## Results for sheets that contain chlorine: electron affinity, ionisation energy and band gap

The table lists electron affinity, ionisation energy and band gap for 8 sheets that contain chlorine, calculated with HSE06@PBE in GPAW 26.7.0. The crystal structures come from an earlier relaxation with rev-vdW-DF2.

| crystal | form | electron affinity (eV) | ionisation energy (eV) | band gap (eV) |
|---|---|---|---|---|
| GeSnPCl | 2 layers | 4.377 | 5.801 | 1.42 |
| MoCl3 | 2 layers | 4.269 | 5.923 | 1.65 |
| Ag2ReCl6 | single layer | 4.777 | 7.290 | 2.51 |
| CdSnCl4 | single layer | 3.423 | 7.341 | 3.92 |
| PbCl2 | single layer | 3.994 | 8.049 | 4.05 |
| ZnCl2 | 4 layers | 3.128 | 8.840 | 5.71 |
| CaCl2 | 5 layers | 1.843 | 8.841 | 7.00 |
| MgCl2 | single layer | 1.780 | 9.221 | 7.44 |

Every crystal holds the same rank in ionisation energy as in band gap. Of all entries, MgCl2 has the highest ionisation energy, 9.221 eV, and GeSnPCl the lowest, 5.801 eV.